Computed minimum direct gap and effective electron mass for crystals that contain aluminium

The table lists the minimum direct gap and effective electron mass of 11 crystals that contain aluminium, calculated with WC in FLEUR. The structures were not relaxed with the method used here but with PBE.

\begin{tabular}{lrr}
\hline
crystal & minimum direct gap (eV) & electron mass (mₑ) \\
\hline
Al2SbP (R3m) & 0.31 & 0.141 \\
AlGa3P4 (Cm) & 1.29 & 0.184 \\
AlGa2InO6 (R3) & 2.45 & 0.231 \\
AlN (wurtzite) & 3.98 & 0.291 \\
Al4AsP3 (Amm2) & 1.35 & 0.303 \\
Al2AsP (R3m) & 2.04 & 0.318 \\
AlP (zinc blende) & 2.97 & 0.320 \\
Al2PN (P-4m2) & 1.60 & 0.333 \\
LuAlO3 (R3c) & 5.06 & 0.376 \\
LaAlO3 (cubic perovskite) & 3.53 & 0.561 \\
LaYAl2O6 (R32) & 4.53 & 1.301 \\
\hline
\end{tabular}

Of all entries, LaYAl2O6 has the largest effective electron mass (1.301 mₑ) and Al2SbP the smallest effective electron mass (0.141 mₑ). In general, the minimum direct gap is larger where the effective electron mass is larger. Compared with AlN, Al2PN goes against the tendency. Its effective electron mass is larger (0.333 mₑ against 0.291 mₑ), but its minimum direct gap is smaller (1.60 eV against 3.98 eV). Crystals that contain oxygen, 4 in number, have a mean effective electron mass of 0.617 mₑ, while the rest average 0.270 mₑ.